For 6 point defects in crystals that contain selenium, the substitution energy, change in volume per atom and distance to the site's neighbours were obtained from PET-OMat-S+D3(BJ) calculations carried out with UPET 0.3.1, and the results are collected in the following table.

```
crystal    crystal structure                      defect  substitution energy (eV)  change in volume (%)  mean distance to neighbours (Å)
Hf2Si2SeS               P4mm   C-doped, cell of 24 atoms                      4.06                 -1.37                           2.3474
Ga4TeSe3                P3m1  Zn-doped, cell of 32 atoms                      0.46                 -0.44                           2.4605
Hf2Se3S                 P3m1  As-doped, cell of 24 atoms                      2.63                 -0.01                           2.6385
Hf4SeS7                 P3m1  Cl-doped, cell of 36 atoms                     -0.54                 -0.19                           2.6738
In4TeSe2S               P3m1  Br-doped, cell of 32 atoms                      0.01                  0.92                           2.8511
BiSbTeSe2                R3m  Br-doped, cell of 35 atoms                     -0.55                  0.69                           3.0384
```

A larger distance to the site's neighbours is usually accompanied by a lower substitution energy in this table. Not every pair follows the trend. As-doped Hf2Se3S, whose distance to the site's neighbours is larger than that of Zn-doped Ga4TeSe3 (2.6385 Å versus 2.4605 Å), has a substitution energy of 2.63 eV, which is higher than the 0.46 eV found for Zn-doped Ga4TeSe3. The 3 crystals that contain tellurium have a mean substitution energy of -0.03 eV, compared with 2.05 eV for the others. At the upper end of the range of substitution energies stands C-doped Hf2Si2SeS with 4.06 eV, and at the lower end Br-doped BiSbTeSe2 with -0.55 eV. The defects are neutral, and their energies refer to atoms exchanged with the pure elements.